The table gives calculated minimum direct gaps for 8 crystals that contain tantalum. The calculations were done in GPAW at the HSE06@PBE level. We did not relax the structures in this step. They had already been relaxed with PBEsol. The mean atomic mass in the table is not a calculated result, since it follows directly from the formula.

```
crystal     structure  mean atomic mass (u)  minimum direct gap (eV)
KTaF6        P4_2/mcm                  41.8                    8.990
Ba3SrTa2O9      P-3m1                  67.0                    5.324
YTaO4           P-4m2                  55.6                    4.770
NaLiTa2O6        Amm2                  48.8                    4.669
Ca2Ta2O7        Fd-3m                  50.4                    4.315
TaNbO5             Pm                  50.6                    4.273
Ta3SbO10           Pm                  58.9                    3.910
Rb2TaNbO6      P4/mmm                  54.1                    3.780
```

For these crystals, the mean atomic mass does not follow the minimum direct gap in any obvious way. The minimum direct gap ranges from 3.780 eV for Rb2TaNbO6 up to 8.990 eV for KTaF6.